# Results: elastic constant C13 and effective electron mass for crystals that contain tellurium

For 11 crystals that contain tellurium I calculated the elastic constant C13 and effective electron mass with rev-vdW-DF2, using VASP. The results are in the table.

| crystal | C13 (GPa) | electron mass (mₑ) |
|---|---|---|
| GeSnTeS (R3m) | 25 | 0.28 |
| Mg2Ga2Te2S3 (P-3m1) | 13 | 0.29 |
| Mg2In2Te2S3 (P-3m1) | 13 | 0.30 |
| Ge3Te2Se (P3m1) | 23 | 0.30 |
| Mg2Al2Te2S3 (P-3m1) | 13 | 0.34 |
| TeBr2 (rutile) | 3 | 0.35 |
| WTe2 (R3m) | 15 | 0.45 |
| W3MoTe3Se5 (P3m1) | 12 | 0.48 |
| ScSiTe3 (P-31m) | 11 | 0.49 |
| Al2TeSe (P3m1) | 10 | 0.50 |
| WMo3Te6Se2 (P-6m2) | 12 | 0.56 |

The elastic constant C13 ranges from 3 GPa for TeBr2 to 25 GPa for GeSnTeS. As a rule in this table, a higher elastic constant C13 goes together with a smaller effective electron mass. WMo3Te6Se2 and TeBr2 go against this. WMo3Te6Se2 has the higher elastic constant C13 of the two, 12 GPa compared with 3 GPa, but its effective electron mass, 0.56 mₑ, is larger than the 0.35 mₑ of TeBr2.